**Maximum shift of a host atom and outward shift of the neighbours of point defects in crystals that contain tin**

I calculated the maximum shift of a host atom and outward shift of the neighbours of 17 point defects in crystals that contain tin with MACE-MPA-0+D3(BJ) in MACE, and the table below lists the results.

| crystal | crystal structure | defect | max. shift of a host atom (Å) | mean outward shift of neighbours (Å) |
|---|---|---|---|---|
| Si4SnC5 | P3m1 | Si vacancy (site 1 of 4), cell of 29 atoms | 0.33 | 0.295 |
| Mg4Si2GeSnN8 | P1 | Mg-on-Si antisite (site 2 of 2), cell of 32 atoms | 0.27 | 0.248 |
| SnSiO4 | Cmmm | Si vacancy, +0.8% biaxial strain in the (001) plane, cell of 23 atoms | 0.32 | 0.180 |
| Zn2GeSnO6 | R3 | Zn-on-Ge antisite, cell of 40 atoms | 0.17 | 0.121 |
| Sn4Se3S5 | Cm | S vacancy (site 1 of 4), cell of 23 atoms | 0.43 | 0.094 |
| TiPtSn | half-Heusler | Pt-on-Ti antisite, cell of 24 atoms | 0.08 | 0.075 |
| Ba2TiSnO6 | Amm2 | Ba vacancy, cell of 29 atoms | 0.14 | 0.073 |
| ZrHf2SnO8 | Pmmm | O vacancy (next to 2 Hf and 1 Zr), cell of 23 atoms | 0.08 | 0.057 |
| TiSnS4 | P-3m1 | Ti vacancy, cell of 23 atoms | 0.90 | 0.057 |
| ZrSnS4 | P3m1 | S vacancy (site 1 of 4), cell of 23 atoms | 0.62 | 0.012 |
| HfSn2SeS5 | P3m1 | S-on-Se antisite, cell of 36 atoms | 0.03 | -0.024 |
| HfSnSeS3 | P3m1 | S-on-Sn antisite, cell of 24 atoms | 0.33 | -0.029 |
| SiGe2SnO8 | Cmm2 | O vacancy (next to 1 Ge, 1 Si and 1 Sn), cell of 23 atoms | 0.40 | -0.054 |
| PtSnSe2S2 | Pm | Se vacancy (site 2 of 4), cell of 23 atoms | 0.76 | -0.067 |
| Zr3Sn3N8 | R-3m | N vacancy (next to 3 Sn and 1 Zr), cell of 27 atoms | 0.14 | -0.082 |
| Ge3Sn3N8 | R-3m | Ge-on-Sn antisite, cell of 28 atoms | 0.10 | -0.099 |
| Sn4SeS7 | R3m | S-on-Sn antisite (next to 5 S and 1 Se), cell of 24 atoms | 0.16 | -0.139 |

Sorting by the outward shift of the neighbours does not bring the maximum shift of a host atom into any recognisable order. The maximum shift of a host atom runs from 0.03 Å for the S-on-Se antisite in HfSn2SeS5 up to 0.90 Å for the Ti vacancy in TiSnS4.